# Crystals of space group Pm compared by band gap, bulk modulus and maximum zone-centre phonon frequency without LO shift

Each row is one of 14 crystals of space group Pm. The columns give band gap, bulk modulus and maximum zone-centre phonon frequency without LO shift. Every value was calculated with PBE, using the unnamed plane-wave code.

| crystal | band gap (eV) | bulk modulus (GPa) | max. phonon at Γ, no LO shift (cm⁻¹) |
|---|---|---|---|
| HfGe5N8 | 1.5 | 152.1 | 916.76 |
| Ni3PtSi3Ge | 0.0 | 158.3 | 387.61 |
| Ga4SbAsP2 | 0.0 | 61.1 | 335.83 |
| In3SbAs2 | 0.0 | 43.7 | 201.93 |
| La2YAlO6 | 3.2 | 90.4 | 690.95 |
| Al4SbAsP2 | 0.7 | 67.5 | 407.47 |
| LaGd3O6 | 3.0 | 123.3 | 535.63 |
| CdHg5S6 | 0.0 | 50.8 | 267.17 |
| In4SbAsP2 | 0.0 | 48.8 | 287.58 |
| Si7SnC8 | 1.5 | 198.3 | 895.73 |
| Al3Ga3Ni2Pt2 | 0.0 | 132.9 | 360.98 |
| In6SbAs5 | 0.0 | 45.9 | 205.35 |
| AlGa2As2N | 0.0 | 79.9 | 527.22 |
| Al4Ni3Pt | 0.0 | 153.7 | 375.37 |

The trend is positive. A higher maximum zone-centre phonon frequency without LO shift usually comes with a higher bulk modulus. The trend fails for La2YAlO6 and Ni3PtSi3Ge. By maximum zone-centre phonon frequency without LO shift, La2YAlO6 is ahead: 690.95 cm⁻¹ against 387.61 cm⁻¹. By bulk modulus, the result is lower for La2YAlO6: 90.4 GPa against 158.3 GPa. One element steps down its group in the series Al4SbAsP2 67.5 GPa, Ga4SbAsP2 61.1 GPa, In4SbAsP2 48.8 GPa. Each step lowers the bulk modulus.

With PBE, calculated band gaps tend to fall below measured values.